This table holds calculated formation energy and mean nearest-neighbour distance for 11 crystals that contain aluminium. The calculations used r2SCAN as implemented in the unnamed plane-wave code.

```
crystal           formation energy (eV/atom)  mean nearest-neighbour distance (Å)
Al7Cd (P4/mmm)                         0.090                               2.8337
AlAg (P2_1/m)                         -0.023                               2.6831
TiAl4 (R-3m)                          -0.107                               2.7777
AlSb (P4_2/mnm)                       -0.192                               2.6607
Nb3Al (Pm-3n)                         -0.226                               2.6686
Al5Ru (Pmmm)                          -0.272                               2.6116
Al2InAsN2 (P3m1)                      -0.462                               2.0655
Al2GaAsP2 (Cm)                        -0.631                               2.3825
Al3As2P (Cmc2_1)                      -0.664                               2.4011
ScAlIn2N4 (Cm)                        -0.869                               2.0036
AlInO3 (R-3c)                         -2.482                               1.9405
```

Range of the mean nearest-neighbour distance: from 1.9405 Å for AlInO3 to 2.8337 Å for Al7Cd. Where the mean nearest-neighbour distance is larger, the formation energy is usually higher too. Al3As2P runs against this: its mean nearest-neighbour distance is larger than that of Al2InAsN2 (2.4011 Å against 2.0655 Å), yet its formation energy is lower (-0.664 eV/atom against -0.462 eV/atom).